Using SevenNet 0.13.0 at the SevenNet-l3i5 level, I obtained the minimum optical phonon frequency, bulk modulus, volume per atom and Young's modulus of 12 crystals that contain silicon, as listed below.

```json
[
  {"crystal": "Mg2SiGeN4 (Pc)", "min. optical phonon at Γ (cm⁻¹)": 180, "bulk modulus (GPa)": 157.1, "volume per atom (Å³)": 11.48, "Young's modulus (GPa)": 227.11},
  {"crystal": "HfSi2GeO8 (P2)", "min. optical phonon at Γ (cm⁻¹)": 124, "bulk modulus (GPa)": 184.3, "volume per atom (Å³)": 10.56, "Young's modulus (GPa)": 211.97},
  {"crystal": "Si3GeC2 (Imm2)", "min. optical phonon at Γ (cm⁻¹)": 148, "bulk modulus (GPa)": 118.3, "volume per atom (Å³)": 13.65, "Young's modulus (GPa)": 178.82},
  {"crystal": "HfTiSi4 (F222)", "min. optical phonon at Γ (cm⁻¹)": 129, "bulk modulus (GPa)": 149.3, "volume per atom (Å³)": 15.12, "Young's modulus (GPa)": 166.37},
  {"crystal": "ZrVW2Si4 (Pm)", "min. optical phonon at Γ (cm⁻¹)": 83, "bulk modulus (GPa)": 193.8, "volume per atom (Å³)": 14.71, "Young's modulus (GPa)": 156.59},
  {"crystal": "Ni3PtSi2Ge2 (Pm)", "min. optical phonon at Γ (cm⁻¹)": 84, "bulk modulus (GPa)": 147.3, "volume per atom (Å³)": 13.74, "Young's modulus (GPa)": 117.97},
  {"crystal": "MgCu2SiO4 (P-3m1)", "min. optical phonon at Γ (cm⁻¹)": 60, "bulk modulus (GPa)": 164.6, "volume per atom (Å³)": 10.87, "Young's modulus (GPa)": 110.86},
  {"crystal": "CdSi2SnO6 (C2/c)", "min. optical phonon at Γ (cm⁻¹)": 58, "bulk modulus (GPa)": 87.0, "volume per atom (Å³)": 13.37, "Young's modulus (GPa)": 96.76},
  {"crystal": "Cu2SiSnO4 (P-3m1)", "min. optical phonon at Γ (cm⁻¹)": 51, "bulk modulus (GPa)": 143.4, "volume per atom (Å³)": 12.45, "Young's modulus (GPa)": 85.42},
  {"crystal": "TiNbSi2 (Immm)", "min. optical phonon at Γ (cm⁻¹)": 116, "bulk modulus (GPa)": 145.7, "volume per atom (Å³)": 15.45, "Young's modulus (GPa)": 61.91},
  {"crystal": "Co2NiRuSi8 (P2/m)", "min. optical phonon at Γ (cm⁻¹)": 15, "bulk modulus (GPa)": 161.5, "volume per atom (Å³)": 13.45, "Young's modulus (GPa)": 61.49},
  {"crystal": "CdCu2SiO4 (P-3m1)", "min. optical phonon at Γ (cm⁻¹)": 22, "bulk modulus (GPa)": 129.6, "volume per atom (Å³)": 12.22, "Young's modulus (GPa)": 51.83}
]
```

No clear tendency links the volume per atom to the bulk modulus among these crystals. For MgCu2SiO4 the bulk modulus is 164.6 GPa, for Co2NiRuSi8 it is 161.5 GPa, nearly the same value. The volume per atom, in contrast, is 10.87 Å³ for MgCu2SiO4 and 13.45 Å³ for Co2NiRuSi8.